Band gap, formation energy and Poisson's ratio across crystals that contain gallium

The table holds calculated band gap, formation energy and Poisson's ratio for 10 crystals that contain gallium. All runs used r2SCAN in VASP.

| crystal | structure | band gap (eV) | formation energy (eV/atom) | Poisson's ratio |
|---|---|---|---|---|
| MgAlGaO4 | Imma | 4.776 | −2.8572 | 0.289 |
| GaAs | NiAs type | 0.000 | −0.0046 | 0.390 |
| Ga2InSbP2 | P3m1 | 0.000 | −0.2378 | 0.253 |
| GaAs | Pa-3 | 0.000 | −0.2933 | 0.201 |
| Ga4SbAs3 | P-43m | 0.410 | −0.3707 | 0.234 |
| ScAlGa2O6 | R3 | 4.438 | −2.8218 | 0.298 |
| Ga6SbAsP4 | C222 | 1.145 | −0.4211 | 0.232 |
| AlGa4As5 | I-4 | 1.282 | −0.4915 | 0.236 |
| LaGaO3 | cubic perovskite | 3.874 | −2.9712 | 0.257 |
| Mg3GaAs | Pm-3m | 0.000 | 0.0335 | 0.301 |

Where the band gap is larger, the formation energy is usually lower. MgAlGaO4 and LaGaO3 do not fit the tendency. With 4.776 eV against 3.874 eV, MgAlGaO4 has the larger band gap, while its formation energy of −2.8572 eV/atom is higher than the −2.9712 eV/atom of LaGaO3. The highest formation energy in the table belongs to Mg3GaAs, at 0.0335 eV/atom, and the lowest to LaGaO3, at −2.9712 eV/atom.